Calculated band gaps of crystals of space group P2/m

The table lists the band gaps of 9 crystals of space group P2/m, calculated with LDA in FLEUR. These calculations were performed on structures previously relaxed with PBEsol. The mean atomic mass column was determined from the composition alone and did not depend on the calculations.

```
crystal,band gap (eV),mean atomic mass (u)
LiPdPt3,0.00,139.7
NiAgAu2Sn4,0.00,129.4
NaLaMg4Bi4,0.50,109.5
NaLaMg4Sb4,0.53,74.6
CoNi2Cu,0.00,60.0
Co5Ni,0.00,58.9
NaLaMg4As4,0.85,55.9
NaLaMg4P4,0.92,38.3
Si3SnO8,2.96,27.6
```

The band gap fell steadily down the group, as shown by the series NaLaMg4P4 0.92 eV, NaLaMg4As4 0.85 eV, NaLaMg4Sb4 0.53 eV, NaLaMg4Bi4 0.50 eV. On the whole, the mean atomic mass and the band gap moved in opposite directions: crystals whose mean atomic mass was higher mostly had a smaller band gap. For NaLaMg4Bi4 and Co5Ni, the relation was reversed: NaLaMg4Bi4 had the higher mean atomic mass (109.5 u, compared with 58.9 u), yet its band gap (0.50 eV) was larger than that of Co5Ni (0.00 eV).